## Crystals that contain strontium: bulk modulus and elastic constant C11

Calculations with WC in SIESTA gave the bulk modulus and elastic constant C11 of the 13 crystals that contain strontium listed here.

```
crystal	bulk modulus (GPa)	C11 (GPa)
Sr2AsBr (R-3m)	32.5	64.6
Sr2TiPbO6 (Fm-3m)	152.9	296.4
Sr2TiO4 (I4/mmm)	140.1	271.2
SrO (NiAs type)	95.0	165.8
SrLi4N2 (I4_1/amd)	57.4	132.4
SrS2 (I4/mcm)	55.8	88.5
SrCaPBr (P4/mmm)	42.8	69.1
SrGaCuP2 (I-4m2)	72.3	164.2
Sr3ZrTi2O9 (P-3m1)	177.7	321.1
SrSe2 (I4/mcm)	47.5	75.8
SrSb2O6 (P-31m)	98.2	214.4
Sr3SnO (Pm-3m)	51.5	102.6
SrSi2 (CdI2 type)	57.7	128.2
```

The table showed a tendency for crystals of higher bulk modulus to have a higher elastic constant C11. Not every crystal followed this tendency. SrS2, with a bulk modulus of 55.8 GPa, had a higher bulk modulus than Sr3SnO (51.5 GPa), yet its elastic constant C11 of 88.5 GPa was lower than the 102.6 GPa of Sr3SnO. The highest elastic constant C11 was calculated for Sr3ZrTi2O9, at 321.1 GPa, and the lowest elastic constant C11 for Sr2AsBr, at 64.6 GPa.